Listed below are 10 crystals that contain sulfur together with their volume per atom and formation energy. The values come from PBEsol+D3(BJ) calculations performed in the unnamed code. The mean atomic mass column follows from the formula of each crystal and is included for reference.

\begin{tabular}{lrrr}
\hline
crystal & volume per atom (Å³) & formation energy (eV/atom) & mean atomic mass (u) \\
\hline
Hg4Te3S (P-43m) & 30.9 & -0.09 & 152.2 \\
Hg4TeS3 (P-43m) & 26.6 & -0.18 & 128.3 \\
Sb2Te2S (R3m) & 27.0 & -0.18 & 106.2 \\
AgGaS2 (I-42d) & 20.3 & -0.58 & 60.4 \\
AlGaAg2S4 (I-4) & 20.2 & -0.69 & 55.1 \\
AlCuS2 (P6\_3/mmc) & 17.6 & -0.77 & 38.7 \\
AlAgS2 (I-42d) & 20.1 & -0.81 & 49.7 \\
AlAuS2 (P6\_3/mmc) & 18.4 & -0.81 & 72.0 \\
WMoS4 (P-6m2) & 16.4 & -1.07 & 68.0 \\
SO2 (Aea2) & 16.9 & -1.13 & 21.4 \\
\hline
\end{tabular}

The volumes per atom and formation energies broadly follow each other: where the volume per atom is larger, the formation energy is mostly higher too. The trend does not hold for AlAgS2 and AlCuS2. Although the volume per atom of AlAgS2 is larger (20.1 Å³ compared with 17.6 Å³), its formation energy of −0.81 eV/atom is lower than the −0.77 eV/atom of AlCuS2. Among the crystals listed, Hg4Te3S has the highest formation energy, at −0.09 eV/atom, while SO2 has the lowest, at −1.13 eV/atom.